## Films that contain silicon: mean nearest-neighbour distance and work function

Calculations with PBEsol, performed in VASP, yield the mean nearest-neighbour distance and work function of the 18 films that contain silicon listed below.

```
crystal          crystal structure                    film  mean nearest-neighbour distance (Å)  work function (eV)
ZrTiSi4(110)                     –  7 Å, Ti at the surface                                 2.48                3.64
ZrSi(010)                     Pnma                   3.8 Å                                 2.55                3.91
HfTiSi(001)                   Cmcm                   6.4 Å                                 2.64                3.94
Pt2Si3(0001)              P6_3/mmc                   6.0 Å                                 2.40                4.22
TaMoSi2Ge2(100)                  –  8 Å, Ge at the surface                                 2.58                4.25
CeIr2Si2(100)               I4/mmm                   8.1 Å                                 2.49                4.33
TiNbSi4(001)                  C2/m                   7.2 Å                                 2.46                4.46
HfTiSi2(11-20)                R-3m                   5.7 Å                                 2.51                4.47
NiPdSi4(11-20)                R-3m                   3.9 Å                                 2.36                4.49
TiMoSi2(100)                Pmn2_1                   5.9 Å                                 2.44                4.49
NiRuSiGe(100)                 P2_1                   4.6 Å                                 2.34                4.51
TiTaCo2Si2(100)             Pmn2_1                   5.5 Å                                 2.35                4.61
ZrCuSiP(100)                P4/nmm                   5.3 Å                                 2.43                4.69
CrFeSi2(001)                  P2_1                   9.0 Å                                 2.27                4.75
CoNiSi2(100)                  P2_1                   4.4 Å                                 2.27                4.81
PdPtSi2(010)                Pmc2_1                  18.0 Å                                 2.41                4.83
VCoSi(100)                    Pnma                   8.9 Å                                 2.31                4.88
NiSi2P3(010)                     –  11 Å, P at the surface                                 2.24                5.54
```

The work function and the mean nearest-neighbour distance tend to move in opposite directions across the table. The tendency does not hold for TaMoSi2Ge2(100) and ZrTiSi4(110). With a work function of 4.25 eV, TaMoSi2Ge2(100) exceeds ZrTiSi4(110) (3.64 eV), but the mean nearest-neighbour distance of TaMoSi2Ge2(100), 2.58 Å, is larger than that of ZrTiSi4(110), 2.48 Å. The largest work function in the table belongs to NiSi2P3(010), with 5.54 eV, and the smallest to ZrTiSi4(110), with 3.64 eV. The mean work function is 4.08 eV over the 3 crystals that contain zirconium and 4.57 eV over the remaining ones.